A table of lattice parameter b, density of states near the Fermi level and lattice parameter a for crystals of space group Pm

We calculated the lattice parameter b, density of states near the Fermi level and lattice parameter a of 11 crystals of space group Pm with r2SCAN+rVV10 in the unnamed plane-wave code and list the results below. The column of mean atomic mass is fixed by the composition and does not depend on the calculations.

```
crystal,b (Å),mean atomic mass (u),DOS within 0.2 eV of the Fermi level (states/eV per atom),a (Å)
In3SbTe3Se3,4.138,108.6,0.15,7.1001
PtMoSeS3,3.413,77.7,0.19,5.7480
Ni3RuSi4,3.046,48.7,0.20,5.3835
Ni3IrSi4,3.353,60.1,0.25,5.1786
Ni3PdSi4,3.349,49.4,0.25,5.2450
Ni3PtSi4,3.401,60.4,0.25,5.2185
Pd3PtSi3Ge,3.521,83.9,0.26,5.6182
Ni3PtGe4,3.506,82.7,0.30,5.3916
MoSnSeS3,3.395,65.0,0.31,6.5024
Al4Ni3Pt,3.910,59.9,0.33,5.0518
NbMoSeS3,3.299,60.7,0.42,5.7216
```

No consistent trend links the lattice parameter a to the density of states near the Fermi level here.